Listed below are 9 crystals that contain carbon together with their densities of states near the Fermi level, as calculated with LDA (VWN) in FLEUR. These calculations start from structures previously relaxed with PBEsol. The mean atomic mass is included for reference. It comes from the formula, not from the calculations.

```
crystal           mean atomic mass (u)  DOS within 0.2 eV of the Fermi level (states/eV per atom)
MgSc2C2 (P-3m1)                     28                                                       0.06
Zr2HfCN2 (P3m1)                     67                                                       0.29
HfTa2C3 (I4/mmm)                    96                                                       0.29
TaNbCN (R3m)                        75                                                       0.30
TaNbC2 (R-3m)                       74                                                       0.34
TaNbVC3 (P3m1)                      60                                                       0.41
NbVCN (R3m)                         42                                                       0.43
HfNb3CN3 (Pm-3m)                    64                                                       0.46
HfTiCN (P3m1)                       63                                                       0.57
```

Of the crystals in the table, HfTiCN has the highest density of states near the Fermi level, at 0.57 states/eV per atom, and MgSc2C2 the lowest, at 0.06 states/eV per atom. The density of states near the Fermi level does not follow the mean atomic mass in any recognisable way across this set.